**Lattice parameter a and density of crystals with the rock-salt structure**

I calculated the lattice parameter a and density of 15 crystals with the rock-salt structure with PBE. The program used was GPAW 26.7.0. The results are collected in the table. The mean atomic mass depends only on the chemical formula. It is therefore not a calculated property.

```
crystal  a (Å)  density (g/cm³)  mean atomic mass (u)
KBr       6.70             2.63                    60
MgO       4.25             3.48                    20
ScS       5.21             3.61                    39
BaS       6.45             4.19                    85
ZrS       5.22             5.76                    62
SnTe      6.39             6.26                   123
LaSe      6.11             6.35                   109
TiTe      5.64             6.50                    88
SnAs      5.80             6.60                    97
NdSb      6.41             6.70                   133
SnSb      6.18             6.78                   120
CdO       4.76             7.89                    64
PbTe      6.55             7.91                   167
HoSe      5.85             8.10                   122
TaC       4.48            14.28                    96
```

The density ranges from 2.63 g/cm³ for KBr to 14.28 g/cm³ for TaC. The columns for mean atomic mass and density show a trend. The density mostly increases as the mean atomic mass increases. The trend does not hold for SnTe and CdO. SnTe has a mean atomic mass of 123 u, while CdO has 64 u. However, SnTe has a density of 6.26 g/cm³, which is lower than the 7.89 g/cm³ of CdO. SnTe is less dense than CdO. This happens although the atoms of SnTe are heavier. Its volume per atom of 32.7 Å³ is larger than the 13.5 Å³ of CdO. That volume difference is the whole explanation.